This entry collects effective hole mass and electron affinity for 10 sheets that contain sulfur. None of the values is measured: I calculated all of them in GPAW with PBE. Before these calculations I relaxed the crystal structures with a different method, PBEsol.

\begin{tabular}{lrr}
\hline
crystal & hole mass (mₑ) & electron affinity (eV) \\
\hline
Ti2Se3S & 0.4 & 5.64 \\
ZrPtSn2Se4S4 & 0.4 & 5.23 \\
ZrHf2S6 & 0.2 & 5.20 \\
HgSbS3 & 0.5 & 4.88 \\
PtSnS4 & 0.5 & 4.82 \\
HgSbSeS2 & 0.5 & 4.75 \\
Hf2Pt2Se3S5 & 0.3 & 4.72 \\
ScSbS3 & 0.5 & 4.30 \\
As2S3 & 0.6 & 3.79 \\
PbSO3 & 5.0 & 1.63 \\
\hline
\end{tabular}

I see a general tendency for the electron affinity to be smaller in crystals whose effective hole mass is larger. The electron affinity of HgSbS3 is larger than that of Hf2Pt2Se3S5 (4.88 eV against 4.72 eV), even though HgSbS3 has the larger effective hole mass (0.5 mₑ against 0.3 mₑ).

Another case that does not fit is Ti2Se3S compared with ZrHf2S6. With 0.4 mₑ against 0.2 mₑ, Ti2Se3S has the larger effective hole mass, and still its electron affinity of 5.64 eV is larger than the 5.20 eV I obtain for ZrHf2S6. I find the largest electron affinity for Ti2Se3S and the smallest for PbSO3, at 5.64 eV and 1.63 eV respectively.